**Poisson's ratio and mean nearest-neighbour distance computed for crystals that contain niobium**

For 8 crystals that contain niobium, the table gives the Poisson's ratio and mean nearest-neighbour distance as calculated in MACE at the MACE-MPA-0 level.

```
crystal           Poisson's ratio  mean nearest-neighbour distance (Å)
NbN (rock salt)             0.410                                 2.23
TaNb3C4 (Imm2)              0.380                                 2.27
NbRu (P4/mmm)               0.369                                 2.76
HfNbO4 (Pc)                 0.326                                 2.08
Ta2NbN3 (Amm2)              0.317                                 2.22
NbCoIrRu (Pmmm)             0.304                                 2.69
TaNbN2 (Fdd2)               0.281                                 2.20
ZrHfNb2N4 (Pmm2)            0.278                                 2.24
```

No clear trend links the Poisson's ratio to the mean nearest-neighbour distance across these crystals.